# Worked example: defect formation energy, density of states near the Fermi level, maximum shift of a host atom and outward shift of the neighbours of point defects in crystals that contain zirconium

Using VASP 6.6.1 at the r2SCAN level, we computed the defect formation energy, density of states near the Fermi level, maximum shift of a host atom and outward shift of the neighbours of 9 point defects in crystals that contain zirconium. The table collects these results.

```
crystal	crystal structure	defect	defect formation energy (eV)	DOS within 0.4 eV of the Fermi level (states/eV per atom)	max. shift of a host atom (Å)	mean outward shift of neighbours (Å)
Zr4O	Pm-3m	Zr vacancy (12-fold site), cell of 39 atoms	1.26	0.78	0.05	0.035
ZrTi2N3	P-3m1	N vacancy (next to 3 Ti and 3 Zr), cell of 23 atoms	3.38	0.41	0.07	0.042
ZrTiNbN3	I4mm	Nb-on-Zr antisite, cell of 30 atoms	1.55	0.39	0.07	-0.004
Zr2Ti2CN3	R3m	N vacancy (site 2 of 3), cell of 31 atoms	3.35	0.35	0.10	0.063
ZrTiN2	Amm2	Ti vacancy (site 1 of 3), cell of 23 atoms	2.43	0.31	0.14	0.112
Zr2HfCN2	P3m1	N vacancy (next to 6 Zr), cell of 23 atoms	3.61	0.28	0.05	0.048
ZrTa2C3	I4/mmm	Zr vacancy, cell of 29 atoms	5.91	0.25	0.08	0.034
ZrHfN2	P-6m2	Zr vacancy, cell of 35 atoms	3.81	0.24	0.10	0.099
Zr2Hf2C3N	R-3m	Zr vacancy, cell of 31 atoms	8.87	0.24	0.09	0.088
```

In most cases, the crystal with the larger maximum shift of a host atom also has the larger outward shift of the neighbours. The tendency does not hold for the Zr vacancy in ZrTa2C3 and the N vacancy in Zr2HfCN2. The maximum shift of a host atom of the Zr vacancy in ZrTa2C3 is larger, 0.08 Å against 0.05 Å, but its outward shift of the neighbours, 0.034 Å, is smaller than that of the N vacancy in Zr2HfCN2, 0.048 Å.